Calculations with rev-vdW-DF2 in VASP 6.6.1 supply the minimum direct gaps of 19 crystals that contain silicon, and the table collects the results. It should be kept in mind that the geometries come from a prior relaxation with PBEsol. While the other values are calculated, the mean atomic mass simply follows from the chemical formula of each crystal.

```
crystal    structure  mean atomic mass (u)  minimum direct gap (eV)
Si3Ge5            Pm                 55.93                     0.32
HfZn4SiO8        I-4                 42.58                     2.56
ZrSi2O6           C2                 27.04                     5.37
ZrSiC2          P3m1                 35.83                     1.16
HfSiGeN4          Cm                 47.89                     0.47
Zn4SiSnO8        I-4                 38.31                     1.84
ZrSiO4          C2/m                 30.55                     4.39
Si3Ge           P3m1                 39.22                     0.70
Si7Ge           P3m1                 33.65                     0.88
Zn4SiGeO8        I-4                 35.02                     2.49
TiSi2O6           C2                 22.23                     4.36
Ge2SiN4          R3m                 32.77                     1.95
TiSiC2          P3m1                 24.99                     1.12
Si3Ge            R3m                 39.22                     1.11
SiO2            C2/c                 20.03                     5.86
Si2SnO6         C222                 30.10                     3.23
SiC           P6_3mc                 20.05                     3.37
HfSiC2          P3m1                 57.65                     1.04
TiSiN2O           Cc                 23.99                     2.49
```

SiO2 stands out with a minimum direct gap of 5.86 eV, the largest in the table, while the minimum direct gap of Si3Ge5, at 0.32 eV, is the smallest. On the whole, the mean atomic mass and the minimum direct gap move in opposite directions: where the mean atomic mass is higher, the minimum direct gap is mostly smaller, with some exceptions.

HfZn4SiO8 and Si7Ge run against this tendency. HfZn4SiO8 has the higher mean atomic mass (42.58 u against 33.65 u), while its minimum direct gap of 2.56 eV is larger than the 0.88 eV of Si7Ge. SiO2 and SiC have nearly the same mean atomic mass, 20.03 u and 20.05 u, yet their minimum direct gap differs clearly, at 5.86 eV and 3.37 eV respectively.